This table lists 7 crystals with the zinc-blende structure with their density, transverse speed of sound, lattice parameter a and band gap. All values were calculated with rev-vdW-DF2 in VASP 6.6.1.

```
crystal  density (g/cm³)  transverse speed of sound (km/s)  a (Å)  band gap (eV)
InN                  6.7                              2.74   5.02            0.0
ZnO                  5.6                              2.64   4.59            0.7
CdSe                 5.5                              1.59   6.15            0.4
BAs                  5.1                              4.92   4.81            1.2
BN                   3.5                             10.53   3.62            4.5
SiC                  3.2                              7.68   4.37            1.4
BP                   3.0                              7.40   4.54            1.3
```

Of all entries, BN has the highest transverse speed of sound (10.53 km/s) and CdSe the lowest (1.59 km/s). A higher transverse speed of sound usually goes with a larger band gap in this table, with some exceptions. Not every pair follows this. InN has a higher transverse speed of sound than ZnO, 2.74 km/s against 2.64 km/s, yet its band gap is smaller: 0.0 eV against 0.7 eV. A single element is replaced by the next heavier one from the same group in this series, and the transverse speed of sound drops each time: BN 10.53 km/s, BP 7.40 km/s, BAs 4.92 km/s. For the crystals that contain boron, 3 in number, the mean transverse speed of sound is 7.62 km/s. The rest come to 3.66 km/s.